The table lists the surface energy and mean nearest-neighbour distance of 11 films with (110) faces that contain nickel, all calculated with SevenNet-l3i5 in SevenNet 0.13.0.

| crystal | crystal structure | film | surface energy (J/m²) | mean nearest-neighbour distance (Å) |
|---|---|---|---|---|
| Ni2SiGe(110) | Pmm2 | 4.6 Å | 0.7 | 2.31 |
| NiMo(110) | P4/mmm | 5.5 Å | 2.2 | 2.57 |
| Ni2HgSi(110) | P4/mmm | 16.1 Å | 0.5 | 2.45 |
| CoNiMo2(110) | Pmmm | 8.6 Å | 2.0 | 2.56 |
| Co2NiSi6(110) | Immm | 12.2 Å | 1.2 | 2.30 |
| TaNiSi(110) | half-Heusler | 9.9 Å | 1.9 | 2.41 |
| Al3NiCuPt(110) | P4mm | 4.2 Å | 1.1 | 2.48 |
| MgNi(110) | CsCl type | 8.5 Å | 1.0 | 2.59 |
| Fe2NiPt(110) | Pmmm | 4.3 Å | 1.4 | 2.42 |
| Fe3Ni(110) | Fm-3m | 7.9 Å | 1.9 | 2.44 |
| MnNiSb(110) | half-Heusler | 6.3 Å | 1.3 | 2.54 |

- No crystal in the table exceeds the mean nearest-neighbour distance of MgNi(110), and none falls below that of Co2NiSi6(110).
- In these data, the surface energy does not follow the mean nearest-neighbour distance in any clear way.
- Ni2HgSi(110) and Fe3Ni(110) have nearly the same mean nearest-neighbour distance, 2.45 Å and 2.44 Å, but clearly different surface energies, 0.5 J/m² and 1.9 J/m².